**Density and volume per atom for a set of crystals of space group Im-3: calculated values**

Calculations with r2SCAN in the unnamed code were carried out for 10 crystals of space group Im-3. The table gives the resulting density and volume per atom.

```
crystal	density (g/cm³)	volume per atom (Å³)
LaOs4Sb12	9.540	24.2
NaCo4Sb12	7.541	22.3
NiSb3	7.265	24.2
IrSb3	9.127	25.4
EuRu4P12	5.868	15.4
IrP3	7.280	16.3
IrBi3	11.828	28.8
EuOs4Sb12	9.576	24.2
FeSb3	7.255	24.1
LaRu4P12	5.750	15.5
```

There is a general tendency for the density to be higher in crystals with a larger volume per atom. Not every pair follows the trend, however. NiSb3 has a larger volume per atom than NaCo4Sb12, with 24.2 Å³ compared with 22.3 Å³, but its density of 7.265 g/cm³ is lower than the 7.541 g/cm³ of NaCo4Sb12.

The tendency likewise fails for IrSb3 relative to EuOs4Sb12. With values of 25.4 Å³ and 24.2 Å³, the volume per atom of IrSb3 is larger, whereas its density (9.127 g/cm³) is lower than that of EuOs4Sb12 (9.576 g/cm³). The density of a crystal is its mean atomic mass divided by its volume per atom. If the mass is expressed in u and the volume in Å³, the conversion to g/cm³ requires a factor of 1.6605. Of the crystals in the table, IrBi3 has the largest volume per atom at 28.8 Å³, and EuRu4P12 the smallest at 15.4 Å³. For the 3 crystals that contain phosphorus, the volume per atom averages 15.7 Å³. The corresponding figure for the other crystals is 24.7 Å³.